The following table gives the calculated elastic constant C44, Drude plasma energy and shear modulus of 9 crystals of two elements. The calculations were carried out with r2SCAN in the unnamed plane-wave code.

<table>
<tr><th>crystal</th><th>structure</th><th>C44 (GPa)</th><th>Drude plasma energy (eV)</th><th>shear modulus (GPa)</th></tr>
<tr><td>LaTe</td><td>rock salt</td><td>9.5</td><td>4.943</td><td>23</td></tr>
<tr><td>LaS</td><td>rock salt</td><td>25.0</td><td>5.822</td><td>42</td></tr>
<tr><td>In2Pt</td><td>antifluorite</td><td>33.2</td><td>7.941</td><td>31</td></tr>
<tr><td>Al4Pt</td><td>I4/mmm</td><td>57.2</td><td>7.396</td><td>57</td></tr>
<tr><td>TaAs2</td><td>I4/mmm</td><td>70.4</td><td>8.353</td><td>87</td></tr>
<tr><td>ReO3</td><td>ReO3 type</td><td>74.8</td><td>5.845</td><td>140</td></tr>
<tr><td>TiGa</td><td>P4/mmm</td><td>116.7</td><td>5.037</td><td>80</td></tr>
<tr><td>MoN</td><td>WC type</td><td>126.5</td><td>7.764</td><td>179</td></tr>
<tr><td>HfC</td><td>rock salt</td><td>189.2</td><td>3.667</td><td>195</td></tr>
</table>

The elastic constant C44 and the Drude plasma energy do not appear to be related in any clear way for the crystals listed here.